# On the substitution energy, change in volume per atom and distance to the site's neighbours of point defects in crystals that contain bromine

The following table holds calculated substitution energy, change in volume per atom and distance to the site's neighbours for 8 point defects in crystals that contain bromine. The calculations used PBE+D3(BJ) and were run in VASP.

```
crystal   crystal structure                                                                defect  substitution energy (eV)  change in volume (%)  mean distance to neighbours (Å)
Ru2I3Br3               Amm2                                            Se-doped, cell of 32 atoms                      0.51                 -0.83                             2.35
RuBr3              P6_3/mcm                                            Cl-doped, cell of 24 atoms                     -0.16                 -0.66                             2.37
CdHgBr4               P-4m2  Se-doped, +0.75% biaxial strain in the (001) plane, cell of 24 atoms                      1.75                 -1.18                             2.56
SbSBr                  Pnma                                             P-doped, cell of 24 atoms                      2.02                 -0.35                             2.62
BeBr2                  Ibam                                            Sb-doped, cell of 30 atoms                      2.96                  8.62                             2.83
SbBr3                   R-3                                            Pb-doped, cell of 32 atoms                      0.09                  0.13                             3.02
LaBr2              P6_3/mmc                                            Sr-doped, cell of 24 atoms                     -0.41                  0.99                             3.04
BiSBr                  Pnma                                             I-doped, cell of 24 atoms                      1.03                  4.17                             3.09
```

As a tendency, the change in volume per atom is larger in those crystals whose distance to the site's neighbours is larger. Sr-doped LaBr2 and Sb-doped BeBr2 go against this tendency: Sr-doped LaBr2 has the larger distance to the site's neighbours of the two (3.04 Å against 2.83 Å), yet its change in volume per atom, 0.99 %, is smaller than that of Sb-doped BeBr2, 8.62 %. The change in volume per atom ranges from -1.18 % for Se-doped CdHgBr4 to 8.62 % for Sb-doped BeBr2.